Minimum optical phonon frequency, maximum zone-centre phonon frequency without LO shift and product of resistivity and mean free path of crystals of space group Cmmm

Listed here are 8 crystals of space group Cmmm with their minimum optical phonon frequency, maximum zone-centre phonon frequency without LO shift and product of resistivity and mean free path, all calculated at the r2SCAN level using the unnamed code.

| crystal | min. optical phonon at Γ (cm⁻¹) | max. phonon at Γ, no LO shift (cm⁻¹) | resistivity × mean free path (×10⁻¹⁶ Ω m²) |
|---|---|---|---|
| TiW | 149.5 | 238.35 | 5.245 |
| TiMo | 169.4 | 235.75 | 5.716 |
| TaW | 145.0 | 195.18 | 6.392 |
| TaNbMo2 | 91.3 | 233.08 | 7.005 |
| AgMo3 | 31.3 | 251.02 | 8.128 |
| VWSi4 | 186.0 | 440.32 | 16.977 |
| NbWSi4 | 171.8 | 402.18 | 17.628 |
| TaWSi4 | 147.4 | 408.85 | 17.914 |

In most cases a crystal with a higher maximum zone-centre phonon frequency without LO shift also has a larger product of resistivity and mean free path. Not every pair fits. TiW has a maximum zone-centre phonon frequency without LO shift of 238.35 cm⁻¹ and TaW one of 195.18 cm⁻¹, yet the product of resistivity and mean free path of TiW (5.245 ×10⁻¹⁶ Ω m²) is smaller than that of TaW (6.392 ×10⁻¹⁶ Ω m²). Down the group the product of resistivity and mean free path climbs steadily: VWSi4 16.977 ×10⁻¹⁶ Ω m², NbWSi4 17.628 ×10⁻¹⁶ Ω m², TaWSi4 17.914 ×10⁻¹⁶ Ω m².